**Numerical experiment: mean nearest-neighbour distance, Young's modulus and lattice parameter c of crystals of space group Amm2 that contain antimony**

Recorded below are the mean nearest-neighbour distance, Young's modulus and lattice parameter c of 11 crystals of space group Amm2 that contain antimony. Every value was calculated with PET-OMAD-S using UPET 0.3.1.

```
crystal     mean nearest-neighbour distance (Å)  Young's modulus (GPa)    c (Å)
AlIn3Sb3As                                 2.69                  56.00  12.6368
Ga4BiSb3                                   2.66                  59.95  12.3240
Ca2InSb                                    3.09                  49.08  11.5504
AlIn3Sb2P2                                 2.56                  62.67  12.2769
Ca2GaSb                                    2.96                  58.53  11.2163
Ca2SnSb                                    3.09                  51.41  11.5552
Al2In2SbP3                                 2.46                  77.10  11.7245
Ca2AlSb                                    2.99                  58.05  11.3893
Ga4Sb3P                                    2.51                  73.53  11.8896
In7Au4Sb                                   2.82                  33.84  13.1302
Al4Sb3As                                   2.57                  75.95  12.0692
```

The Young's modulus and the mean nearest-neighbour distance broadly run against each other: crystals whose Young's modulus is higher mostly have a smaller mean nearest-neighbour distance. A departure from this is found for Ca2GaSb and AlIn3Sb3As. Although the Young's modulus of Ca2GaSb is higher (58.53 GPa versus 56.00 GPa), its mean nearest-neighbour distance is larger (2.96 Å versus 2.69 Å).

No monotonic trend in the Young's modulus emerges down the group: Ca2AlSb 58.05 GPa, Ca2GaSb 58.53 GPa, Ca2InSb 49.08 GPa. No crystal in the table exceeds Al2In2SbP3 in Young's modulus (77.10 GPa), and none falls below In7Au4Sb (33.84 GPa). The 3 crystals that contain phosphorus have a mean Young's modulus of 71.10 GPa, the remainder one of 55.35 GPa.